For 10 films that contain titanium, the work function and density of states near the Fermi level were calculated with SCAN, using GPAW. The table collects the results. The crystal structures had been relaxed with PBEsol before these calculations.

```
crystal          crystal structure                     film  work function (eV)  DOS within 0.2 eV of the Fermi level (states/eV per atom)
TiSi2(100)                    Fddd                    6.0 Å                 4.0                                                        0.6
Hf2Ti3Si10(001)                  –  11 Å, Hf at the surface                 3.6                                                        0.4
Ti3H4Cl2(101)                    –   8 Å, Cl at the surface                 3.8                                                        0.3
TiMoN(110)                  I4_1md                    5.9 Å                 3.5                                                        0.9
Ti3VSi2(100)                     –   10 Å, V at the surface                 4.0                                                        0.9
TiC(001)                 rock salt                   12.9 Å                 4.6                                                        0.1
TiGa(110)                   P4/mmm                    9.8 Å                 4.1                                                        0.7
TiSi(100)                        –  10 Å, Si at the surface                 2.9                                                        0.5
Ti2SiGe(100)                  C2/m                    8.7 Å                 3.7                                                        0.6
TiB(001)                      Pnma                    9.1 Å                 3.8                                                        0.6
```

The largest work function belongs to TiC(001) (4.6 eV), the smallest work function to TiSi(100) (2.9 eV). No clear connection between the work function and the density of states near the Fermi level appears among these crystals.